## Crystals that contain antimony: elastic constant C13 and elastic constant C11

Here we have calculated the elastic constant C13 and elastic constant C11 for 8 crystals that contain antimony, using PBE+D3(BJ) as the method and GPAW as the program, and collected the results in a table.

| crystal | structure | C13 (GPa) | C11 (GPa) |
|---|---|---|---|
| Sb2S3 | R-3m | 20 | 101 |
| Sb2I3Cl3 | P31m | 3 | 29 |
| Sb2S3 | P-3m1 | 19 | 91 |
| SbI3 | P-31m | 5 | 28 |
| Al3SbAs2 | I-4m2 | 50 | 121 |
| SbAsTeSe2 | R3m | 28 | 96 |
| BiSbTe3 | R3m | 27 | 78 |
| CaMg2Sb2 | P-3m1 | 24 | 86 |

Reading down the column, we find that the elastic constant C11 is highest for Al3SbAs2, at 121 GPa, and lowest for SbI3, at 28 GPa. As a rule of thumb for this table, a higher elastic constant C11 mostly comes with a higher elastic constant C13, even if not every pair of crystals follows it. Not every pair follows the trend, however. Sb2S3 (R-3m) has a higher elastic constant C11 than BiSbTe3, with 101 GPa compared with 78 GPa, but its elastic constant C13 of 20 GPa is lower than the 27 GPa of BiSbTe3.